## Computed substitution energy and distance to the site's neighbours for zirconium-doped crystals

The table holds 6 zirconium-doped crystals. It lists their substitution energy and distance to the site's neighbours. MACE 0.3.16 was used to compute these with MACE-MPA-0.

```
crystal,crystal structure,defect,substitution energy (eV),mean distance to neighbours (Å)
Hf3TiN4,Pmmm,"Zr-doped, cell of 32 atoms",0.23,2.285
Sc5Ge3,P6_3/mcm,"Zr-doped, cell of 32 atoms",0.16,2.876
NbAl3,I4/mmm,"Zr-doped, cell of 36 atoms",-0.10,2.838
ZnS,P6_3mc,"Zr-doped, cell of 32 atoms",-0.13,2.449
Ta3NbN4,Pmm2,"Zr-doped, cell of 32 atoms",-0.46,2.275
AlGa2N3,Immm,"Zr-doped, cell of 30 atoms",-2.17,2.196
```

Zr-doped Sc5Ge3 has the largest distance to the site's neighbours in the table, at 2.876 Å. Zr-doped AlGa2N3 has the smallest, at 2.196 Å. Crystals with a higher substitution energy mostly have a larger distance to the site's neighbours as well. This is a tendency, not a strict rule. Zr-doped Hf3TiN4 and Zr-doped NbAl3 go against this tendency. Zr-doped Hf3TiN4 has the higher substitution energy, 0.23 eV against -0.10 eV. Yet its distance to the site's neighbours is smaller, 2.285 Å against 2.838 Å. All defects here carry no charge. The energies refer to exchange of atoms with the pure elements.